# Crystals with the rock-salt structure: elastic constant C44, lattice parameter a and Fermi velocity

We collect here the elastic constant C44, lattice parameter a and Fermi velocity of 8 crystals with the rock-salt structure. WC calculations in GPAW provide every value.

```
crystal  C44 (GPa)   a (Å)  mean Fermi velocity (×10⁵ m/s)
LaTe           8.4  6.3951                             6.5
LaS           22.7  5.8141                             7.1
CeS           25.4  5.6191                             1.1
PtSe          10.5  5.2281                            11.0
PdSe           7.4  5.2181                             9.4
TaGe          27.8  5.2119                             5.9
CdO           46.9  4.6892                             2.3
TaC          180.4  4.4499                             9.5
```

PdSe has the lowest elastic constant C44 of the set and TaC the highest, with 7.4 GPa and 180.4 GPa. Crystals with a larger lattice parameter a tend to have a lower elastic constant C44. LaS and PdSe run against this trend: LaS has the larger lattice parameter a (5.8141 Å against 5.2181 Å), yet its elastic constant C44 is higher, 22.7 GPa against 7.4 GPa.